For 10 crystals of space group I-4m2, the table gives the Poisson's ratio and elastic constant C12 as obtained from PBEsol calculations carried out with VASP. Unlike the other columns, the mean atomic mass needs no calculation. It is fixed by the formula alone. Whether each of these crystals can be made is a question these calculations do not answer, and some of them exist only on paper.

```
crystal      mean atomic mass (u)  Poisson's ratio  C12 (GPa)
YSc2InN4                       44             0.23      110.5
LuNbSi2O8                      38             0.30       67.1
Al3PN2                         23             0.29       63.0
BaMgGa3                        74             0.22       34.1
AlIn2AsP2                      66             0.29       32.4
Al2BSbAs2                      56             0.28       30.8
AlIn4As5                       86             0.29       27.7
AlGa2In2As5                    77             0.27       26.2
GaIn2Sb2P                      96             0.28       23.3
Mg2Zn2CdTe5                    93             0.33       22.6
```

Knowing the Poisson's ratio of a crystal in this table tells us little about its elastic constant C12.